Crystals that contain oxygen compared by effective electron masses

Calculations with r2SCAN in VASP give the effective electron masses of the 11 crystals that contain oxygen collected in the table. Before these calculations, the structures were relaxed with PBEsol. The column for mean atomic mass is included for comparison. It is fixed by the formula rather than obtained from the calculations.

| crystal | structure | mean atomic mass (u) | electron mass (mₑ) |
|---|---|---|---|
| ZrHfGe2O8 | P2 | 45.25 | 1.5 |
| KTi2BiO6 | Pmm2 | 43.98 | 1.3 |
| BaSrTi2O6 | Amm2 | 41.67 | 0.7 |
| YAlO3 | R32 | 32.78 | 0.5 |
| Sr2ZrHfO6 | P4/m | 54.09 | 0.5 |
| Ba2TiPbO6 | Amm2 | 62.57 | 0.5 |
| RbHO | P2_1/m | 34.16 | 0.4 |
| GeO2 | P6_222 | 34.88 | 0.4 |
| KSn2BiO6 | Amm2 | 58.15 | 0.3 |
| SiGeSn2O8 | Pm | 38.84 | 0.3 |
| SnO2 | rutile | 50.24 | 0.2 |

Looking down the column for effective electron mass, we find the largest value for ZrHfGe2O8 (1.5 mₑ) and the smallest for SnO2 (0.2 mₑ). Knowing the mean atomic mass of a crystal in this table tells us little about its effective electron mass. The mean effective electron mass is 0.3 mₑ for the 3 crystals that contain tin and 0.7 mₑ for the rest of the table.